The Poisson's ratio, transverse speed of sound and shear modulus below were calculated for 11 crystals that contain indium with PET-OMat-S, using UPET.

| crystal | Poisson's ratio | transverse speed of sound (km/s) | shear modulus (GPa) |
|---|---|---|---|
| YAl10InN12 (P-1) | 0.2202 | 5.69 | 152.4 |
| ScAl2InN4 (Ama2) | 0.2896 | 4.14 | 74.6 |
| Ti3Mn3InP (Amm2) | 0.3211 | 2.84 | 53.8 |
| GaIn5As2P4 (P1) | 0.2667 | 2.55 | 31.2 |
| LaAlInAu3 (P2/m) | 0.3467 | 1.65 | 30.4 |
| In6AsP5 (P3m1) | 0.2704 | 2.52 | 30.0 |
| AlGa2In3As6 (P1) | 0.2661 | 2.43 | 29.7 |
| In2AsP (Pmn2_1) | 0.2721 | 2.38 | 28.3 |
| AlIn2SbAs2 (Imm2) | 0.2717 | 2.30 | 25.8 |
| AlIn2Sb2P (P3m1) | 0.2794 | 2.21 | 23.2 |
| In2CoAuSn6 (C2) | 0.3225 | 1.59 | 20.7 |

Of all entries, YAl10InN12 has the highest shear modulus (152.4 GPa) and In2CoAuSn6 the lowest shear modulus (20.7 GPa). On the whole, the transverse speed of sound is higher where the shear modulus is higher. Not all crystals follow this. LaAlInAu3 has a higher shear modulus than In2AsP (30.4 GPa against 28.3 GPa) but a lower transverse speed of sound (1.65 km/s against 2.38 km/s).